Computed minimum optical phonon frequency, formation energy, mean nearest-neighbour distance and longitudinal speed of sound of crystals of space group Pm

The values in the table were obtained from MACE-MPA-0 calculations in MACE and cover the minimum optical phonon frequency, formation energy, mean nearest-neighbour distance and longitudinal speed of sound of 9 crystals of space group Pm.

| crystal | min. optical phonon at Γ (cm⁻¹) | formation energy (eV/atom) | mean nearest-neighbour distance (Å) | longitudinal speed of sound (km/s) |
|---|---|---|---|---|
| Fe3Pd5 | 62.0 | -0.0372 | 2.6235 | 4.74 |
| Nb3Pd4WSi4 | 79.6 | -0.6016 | 2.4779 | 5.86 |
| Ti4Ni3RuSi4 | 116.5 | -0.8393 | 2.4174 | 6.80 |
| CoNi3Si3Ge | 134.4 | -0.4670 | 2.2945 | 6.26 |
| Ti2Nb2CN | 110.7 | -0.8758 | 2.1255 | 7.23 |
| La2LuAlO6 | 59.4 | -3.4882 | 2.0387 | 5.07 |
| ScAl2InN4 | 114.2 | -1.0863 | 1.9588 | 7.37 |
| Hf2SiGeO8 | 91.9 | -2.8901 | 1.9141 | 6.86 |
| Si2SnPbO8 | 98.4 | -1.9172 | 1.8907 | 7.00 |

Across the table, the longitudinal speed of sound was generally lower for crystals whose mean nearest-neighbour distance was larger. Against this tendency, Ti4Ni3RuSi4 had a larger mean nearest-neighbour distance than La2LuAlO6 (2.4174 Å against 2.0387 Å) but a longitudinal speed of sound that was higher (6.80 km/s against 5.07 km/s). Likewise, Hf2SiGeO8 had a longitudinal speed of sound of 6.86 km/s while Ti2Nb2CN had one of 7.23 km/s, which was higher, even though Ti2Nb2CN had the larger mean nearest-neighbour distance (2.1255 Å against 1.9141 Å). In this set, the longitudinal speed of sound was highest for ScAl2InN4, with 7.37 km/s, and lowest for Fe3Pd5, with 4.74 km/s.